### Density, Poisson's ratio, formation energy and shear modulus computed for crystals of space group C2/m

The density, Poisson's ratio, formation energy and shear modulus given below for 15 crystals of space group C2/m come from calculations with PET-MAD-S 1.6 in UPET 0.3.1.

| crystal | density (g/cm³) | Poisson's ratio | formation energy (eV/atom) | shear modulus (GPa) |
|---|---|---|---|---|
| Ti2NbAl9 | 3.8 | 0.17 | −0.45 | 91.1 |
| YScN2 | 5.1 | 0.17 | −2.05 | 133.5 |
| Sc4AlN5 | 4.3 | 0.18 | −2.02 | 164.4 |
| Ti2WSi6 | 6.0 | 0.20 | −0.34 | 109.2 |
| Sc4InN5 | 5.2 | 0.20 | −1.76 | 140.1 |
| Ge4Te3Se | 6.1 | 0.21 | −0.03 | 37.2 |
| Sc4GaN5 | 4.8 | 0.22 | −1.80 | 142.5 |
| ScBP2 | 3.3 | 0.23 | −0.65 | 67.5 |
| ZrHf2WC4 | 11.8 | 0.23 | −0.83 | 158.3 |
| Sc4GaInN6 | 5.5 | 0.24 | −1.47 | 128.8 |
| Zr2HfN3 | 9.3 | 0.24 | −1.96 | 132.1 |
| HfW3N4 | 15.6 | 0.24 | −0.63 | 191.1 |
| Zr2Hf3N5 | 11.0 | 0.25 | −1.95 | 132.7 |
| WMo6 | 11.4 | 0.26 | 0.00 | 102.1 |
| ZrTa3C2 | 12.6 | 0.28 | −0.69 | 106.3 |

The density and the Poisson's ratio broadly rise together: a higher density usually comes with a higher Poisson's ratio. YScN2 and ScBP2 go against this tendency: with a density of 5.1 g/cm³, YScN2 exceeds ScBP2 (3.3 g/cm³) in this respect, yet its Poisson's ratio, 0.17, is lower than that of ScBP2, 0.23. The comparison of HfW3N4 and WMo6 does not fit the tendency either, since HfW3N4 has the higher density, 15.6 g/cm³ against 11.4 g/cm³, while its Poisson's ratio is lower, 0.24 against 0.26 for WMo6. Along Sc4AlN5 0.18, Sc4GaN5 0.22, Sc4InN5 0.20, with only one element changing down its group, the Poisson's ratio shows no monotonic trend. The 4 crystals that contain zirconium have a mean Poisson's ratio of 0.25, compared with 0.21 for the others.